**Calculated band gaps for crystals that contain selenium**

This table contains calculated values of band gaps for 16 crystals that contain selenium. The calculations used HSE06@PBE and were carried out in GPAW. The crystal structures were relaxed beforehand with PBEsol. The column for mean atomic mass is derived from the composition alone.

```
crystal        structure  mean atomic mass (u)  band gap (eV)
BeSe         zinc blende                    44           3.44
MgZn2SeS2          I-4m2                    50           3.10
La8SeS7O4             Pm                    74           3.03
MgSe2               Pa-3                    61           2.58
LiGeBSe4             I-4                    58           2.57
Zn4Se3S               Cm                    66           2.55
AlGa3TeSeS2           P1                    63           2.08
Ba3PbSe4           Pm-3m                   117           2.04
Zn3CdSe4              Pm                    78           2.00
Mg2Cd4SeS5          P3m1                    61           1.87
NaInSe2             R-3m                    74           1.80
YTlSe2              R-3m                   113           1.67
Y2CdSe4           spinel                    87           1.48
Cd6TeSe3S2            Cm                    92           1.46
MgCd5TeSe5            Cm                    92           1.42
LaInTeSe             R3m                   115           0.94
```

Crystals with a higher mean atomic mass mostly have a smaller band gap. Ba3PbSe4 and Y2CdSe4 deviate from this tendency. Ba3PbSe4 has the higher mean atomic mass of the two (117 u against 87 u), yet its band gap is larger than that of Y2CdSe4 (2.04 eV against 1.48 eV). The 4 crystals that contain tellurium have a mean band gap of 1.48 eV. The others have a mean of 2.34 eV.